**Formation energy and volume per atom of crystals that contain silicon**

Each row of the table is one of 12 crystals that contain silicon. The columns give the formation energy and volume per atom. These are results of AM05 calculations in VASP 6.6.1.

| crystal | formation energy (eV/atom) | volume per atom (Å³) |
|---|---|---|
| ThRu2Si2 (I4/mmm) | −0.969 | 16.84 |
| CoPtSi2 (Pmc2_1) | −0.748 | 12.96 |
| Pd6Si2Ge (P-6) | −0.737 | 14.10 |
| Pd6SiGe2 (P3) | −0.653 | 14.43 |
| ZrTiV2Si8 (C222) | −0.621 | 13.64 |
| Pd4Si3Ge (Cmc2_1) | −0.607 | 14.78 |
| Ni4Si3Ge (Cmc2_1) | −0.551 | 12.06 |
| ZrCo6Si2Ge4 (P-6m2) | −0.541 | 12.36 |
| V2Mo2Si5Ge3 (Amm2) | −0.461 | 13.44 |
| TaMoSi2Ge2 (I4_1md) | −0.405 | 14.54 |
| PtSi (wurtzite) | −0.347 | 18.85 |
| TaSiC2 (P6_3mc) | 0.128 | 12.15 |

The largest volume per atom in the table belongs to PtSi, at 18.85 Å³. The smallest belongs to Ni4Si3Ge, at 12.06 Å³. In this table the formation energy and the volume per atom show no clear relation.